Here we look at 10 films that contain titanium. For each one, the table gives the work function, net spin moment per atom and mean nearest-neighbour distance as calculated with PBEsol using the unnamed code.

```
crystal            crystal structure                     film  work function (eV)  net moment per atom (μB)  mean nearest-neighbour distance (Å)
Ti2TaVSi4(010)                     –   10 Å, V at the surface                4.31                      0.26                               2.4501
Ti3O5(001)                         –  10 Å, Ti at the surface                3.18                      0.00                               1.8835
TiCrSb2(10-10)                     –  14 Å, Sb at the surface                4.78                      0.62                               2.7041
Zr13Ti2O10(10-11)                  –  12 Å, Ti at the surface                3.08                      0.06                               2.1605
Ti2In4Cd(100)                      –  10 Å, Cd at the surface                3.99                      0.20                               2.8887
TiAl2Cu3(100)                      –  11 Å, Ti at the surface                4.14                      0.23                               2.5456
TiVO4(100)                   P-42_1m                    6.8 Å                5.36                      0.16                               1.8192
Ti20Al9Si6(0001)                   –  11 Å, Si at the surface                4.23                      0.17                               2.6402
Ti9N2O7(10-11)                     –    7 Å, N at the surface                3.78                      0.04                               1.9396
Ti3Sn(110)                     Fm-3m                    9.2 Å                3.71                      0.10                               2.7428
```

- The largest net spin moment per atom belongs to TiCrSb2(10-10), at 0.62 μB. At the other end sits Ti3O5(001), whose net spin moment per atom of 0.00 μB is the smallest in the table.
- Next, compare net spin moment per atom and work function. In this table, a larger net spin moment per atom usually goes along with a larger work function.
- Looking closely, TiAl2Cu3(100) and TiVO4(100) do not fit the pattern. The net spin moment per atom is 0.23 μB for TiAl2Cu3(100) and 0.16 μB for TiVO4(100), while the work function is 4.14 eV for TiAl2Cu3(100) and 5.36 eV for TiVO4(100), so the work function of TiAl2Cu3(100) is smaller.
- Splitting the table into two groups helps. Those that contain oxygen, 4 crystals in all, average 0.07 μB in net spin moment per atom, compared with 0.26 μB for the rest.